The table below lists the Fermi velocity and density of states near the Fermi level of 10 crystals of space group R3m that contain bromine, which we calculate with PBE+D3(BJ) in VASP 6.6.1. The formula fixes the mean atomic mass, so this column does not depend on the calculations.

| crystal | mean Fermi velocity (×10⁵ m/s) | mean atomic mass (u) | DOS within 0.2 eV of the Fermi level (states/eV per atom) |
|---|---|---|---|
| NbSbBr | 3.69 | 98.19 | 0.6 |
| AlAuBrN | 2.90 | 79.47 | 0.5 |
| AlCuBrN | 3.17 | 46.11 | 0.4 |
| ZnNiBrN | 2.44 | 54.50 | 0.3 |
| MgCuPBr | 5.70 | 49.68 | 0.3 |
| ZnCuAsBr | 6.75 | 70.94 | 0.2 |
| Pt2PBr | 3.56 | 125.26 | 0.2 |
| Hg2BiBr | 3.53 | 172.52 | 0.2 |
| MoPBr | 3.16 | 68.94 | 0.2 |
| Hg2SbBr | 3.45 | 150.71 | 0.2 |

The table shows no clear relation between the density of states near the Fermi level and the Fermi velocity. Splitting the table, we find a mean Fermi velocity of 5.21 ×10⁵ m/s for the 3 crystals that contain copper and of 3.25 ×10⁵ m/s for the rest. The Fermi velocity ranges from 2.44 ×10⁵ m/s for ZnNiBrN to 6.75 ×10⁵ m/s for ZnCuAsBr.